A look at formation energy, volume per atom and bulk modulus across crystals that contain arsenic

Here are 7 crystals that contain arsenic, and for each one we've got the formation energy, volume per atom and bulk modulus, computed with PET-OMat-S+D3(BJ) using UPET.

\begin{tabular}{lrrrr}
\hline
crystal & structure & formation energy (eV/atom) & volume per atom (Å³) & bulk modulus (GPa) \\
\hline
Bi5As3Te6 & Pm & -0.0521 & 30.5 & 42.4 \\
AlGaIn2Sb3As & Amm2 & -0.0817 & 30.2 & 49.6 \\
In4BSb3As2 & Cm & 0.0731 & 28.4 & 53.7 \\
AlGaIn4As3P3 & Cm & -0.2309 & 25.1 & 63.0 \\
CdAsP & I2\_12\_12\_1 & -0.0118 & 23.2 & 41.9 \\
Ga5As4P & Cm & -0.3098 & 22.4 & 68.3 \\
AlGa4As4P & Cm & -0.3328 & 22.3 & 69.9 \\
\hline
\end{tabular}

Crystals with a higher bulk modulus mostly have a lower formation energy. One exception is In4BSb3As2 against Bi5As3Te6: In4BSb3As2 has the higher bulk modulus (53.7 GPa versus 42.4 GPa), but its formation energy is higher, 0.0731 eV/atom versus −0.0521 eV/atom. The highest bulk modulus in the table belongs to AlGa4As4P, at 69.9 GPa, and the lowest to CdAsP, at 41.9 GPa.